**Net spin moment per atom and work function across films that contain selenium**

This table brings together 15 films that contain selenium and reports their net spin moment per atom and work function, which we compute with PBEsol in VASP 6.6.1.

| crystal | crystal structure | film | net moment per atom (μB) | work function (eV) |
|---|---|---|---|---|
| Ti3SeO5(110) | – | 10 Å, Se at the surface | 0.02 | 5.50 |
| Mo3Si3Se2O10(100) | – | 10 Å, Se at the surface | 0.04 | 4.84 |
| Cu3SeO2(101) | – | 8 Å, Se at the surface | 0.04 | 4.96 |
| Ti3Se2O4(110) | – | 8 Å, Se at the surface | 0.10 | 4.43 |
| V3Mo3Se2O10(010) | – | 10 Å, Se at the surface | 0.10 | 4.96 |
| Fe3Te4Se2(010) | – | 9 Å, Se at the surface | 0.26 | 4.93 |
| V5Se2O8(100) | – | 11 Å, Se at the surface | 0.33 | 5.12 |
| Ce2SeO2(0001) | – | 12 Å, Se at the surface | 0.34 | 5.39 |
| BaFe2Se3(001) | Pnma | 8.9 Å | 0.58 | 3.88 |
| Cr5Se4O6(001) | – | 7 Å, Se at the surface | 0.68 | 4.70 |
| MnZn2Se3(001) | – | 8 Å, Zn at the surface | 0.73 | 4.53 |
| Fe2TeSe(11-20) | P-6m2 | 5.8 Å | 0.82 | 4.68 |
| CrCdSe2(11-20) | R3m | 6.2 Å | 1.00 | 4.54 |
| Mn2CrSe3(100) | Immm | 5.6 Å | 2.06 | 4.02 |
| Eu2TeSe(110) | P4/mmm | 6.2 Å | 3.50 | 3.05 |

On the whole, the net spin moment per atom falls as the work function rises: where the work function is larger, the net spin moment per atom is mostly smaller. Compare Ce2SeO2(0001) with Mo3Si3Se2O10(100): the work function of Ce2SeO2(0001), 5.39 eV, exceeds that of Mo3Si3Se2O10(100), 4.84 eV, yet the net spin moment per atom of Ce2SeO2(0001), 0.34 μB, is larger than the 0.04 μB of Mo3Si3Se2O10(100). A mean net spin moment per atom of 0.21 μB characterizes the 8 crystals that contain oxygen, while the remaining crystals average 1.28 μB.